**The formation energy, elastic constant C44, Young's modulus and mean nearest-neighbour distance of crystals that contain germanium from calculation**

For 14 crystals that contain germanium, the formation energy, elastic constant C44, Young's modulus and mean nearest-neighbour distance were computed at the PET-OMat-S level with UPET. The values are given in the table.

```
crystal       structure  formation energy (eV/atom)  C44 (GPa)  Young's modulus (GPa)  mean nearest-neighbour distance (Å)
Si4GePbN8           I-4                      -0.479      143.1                  279.6                                 1.78
MnCrGeP            P3m1                      -0.284      156.0                  196.4                                 2.34
Nb3Ge             Pm-3n                      -0.288       57.6                  166.6                                 2.66
Ru4Ge3C              R3                       0.047       43.9                  163.8                                 2.21
Si3Ge2C            P3m1                       0.321       52.9                  132.3                                 2.16
Gd3AlGe           Pm-3m                      -0.048       39.6                  123.4                                 2.93
Si3Ge4Sn          P-43m                       0.067       53.9                  106.6                                 2.47
CoNiGe4            R-3m                      -0.162       37.4                   91.4                                 2.44
HfTiGe2            R-3m                      -0.525       71.8                   90.9                                 2.63
Ge15Pb             P3m1                       0.060       29.8                   82.9                                 2.52
TiGe3             Pm-3n                      -0.022        3.7                   40.1                                 2.65
Ni3Pt2Si3Ge2       P3m1                      -0.121       24.9                   37.6                                 2.40
NaGe2         CdI2 type                      -0.042        7.0                   31.9                                 2.74
HfGe2Sn             R3m                       0.246        5.5                   25.1                                 2.67
```

Across the table, the Young's modulus and the elastic constant C44 mostly increased together. Against this tendency, the Young's modulus of Ru4Ge3C (163.8 GPa) exceeded that of HfTiGe2 (90.9 GPa), while the elastic constant C44 of Ru4Ge3C, at 43.9 GPa, was lower than that of HfTiGe2, at 71.8 GPa.